For 8 crystals that contain copper, density of states near the Fermi level, maximum atomic spin moment and formation energy were calculated with PBEsol in GPAW 26.7.0. The table sums up what came out.

<table>
<tr><th>crystal</th><th>DOS within 0.2 eV of the Fermi level (states/eV per atom)</th><th>max. spin moment of an atom (μB)</th><th>formation energy (eV/atom)</th></tr>
<tr><td>Mn2FeCu4Pt (Pmm2)</td><td>0.60</td><td>3.5</td><td>0.058</td></tr>
<tr><td>In2FeCu4W (R-3m)</td><td>0.84</td><td>2.8</td><td>0.340</td></tr>
<tr><td>CoNiCu (C2/m)</td><td>0.92</td><td>1.7</td><td>0.054</td></tr>
<tr><td>CoCu4Ag3 (Pmm2)</td><td>0.67</td><td>1.3</td><td>0.205</td></tr>
<tr><td>Cr2CuS4 (C2/m)</td><td>0.62</td><td>1.0</td><td>−0.604</td></tr>
<tr><td>Al2CoCu (P4mm)</td><td>0.42</td><td>0.7</td><td>−0.218</td></tr>
<tr><td>Ba2CuTeO6 (I4/mmm)</td><td>0.17</td><td>0.6</td><td>−1.856</td></tr>
<tr><td>Ba2CuI2Cl4 (I4/mmm)</td><td>0.24</td><td>0.1</td><td>−1.670</td></tr>
</table>

The density of states near the Fermi level is highest for CoNiCu, at 0.92 states/eV per atom, and lowest for Ba2CuTeO6, at 0.17 states/eV per atom. Sorting by formation energy mostly sorts by density of states near the Fermi level as well: crystals with a higher formation energy generally show a higher density of states near the Fermi level. Compare CoCu4Ag3 with CoNiCu: CoCu4Ag3 has the higher formation energy, 0.205 eV/atom against 0.054 eV/atom, and still its density of states near the Fermi level is lower, 0.67 states/eV per atom against 0.92 states/eV per atom.